Point defects in crystals that contain nickel: distance to the site's neighbours and change in volume per atom

Below are distance to the site's neighbours and change in volume per atom of 10 point defects in crystals that contain nickel. We calculated them with LAMMPS 22 Jul 2025 at the EAM level.

```
crystal    crystal structure                                            defect  mean distance to neighbours (Å)  change in volume (%)
Ni3Pt4                    Cm                                          16.7% Ag                           2.6951                 3.452
Fe7Co4Ni3             P4/mmm                                          7.14% Cu                           2.6404                 0.283
FeCoNiPt                Pmmm                                            25% Al                           2.6125                 2.836
Ni2Pt                  P-3m1  12.5% Ag, −3% biaxial strain in the (0001) plane                           2.6073                 3.513
Co3Ni3Pt2               Pmmm                                          16.7% Pd                           2.6017                 2.947
Ni7Pt                  Fm-3m                                          3.57% Au                           2.5635                 1.639
Co2NiCu3               P-3m1                                          12.5% Pd                           2.5566                 1.663
NiCu6Pt               P4/mmm                        Fe-doped, cell of 32 atoms                           2.5334                −0.170
Ni                       hcp                                          2.78% Pt                           2.5203                 0.178
Fe3Ni2                P4/mmm                                          16.7% Co                           2.5075                −0.728
```

The distance to the site's neighbours ranges from 2.5075 Å for Fe3Ni2 with 16.7% Co to 2.6951 Å for Ni3Pt4 with 16.7% Ag. Where the distance to the site's neighbours is larger, the change in volume per atom is usually larger too. An example against the trend: Fe7Co4Ni3 with 7.14% Cu has a distance to the site's neighbours of 2.6404 Å, Co3Ni3Pt2 with 16.7% Pd one of 2.6017 Å. The change in volume per atom of Fe7Co4Ni3 with 7.14% Cu is 0.283 %, which is smaller than 2.947 % for Co3Ni3Pt2 with 16.7% Pd.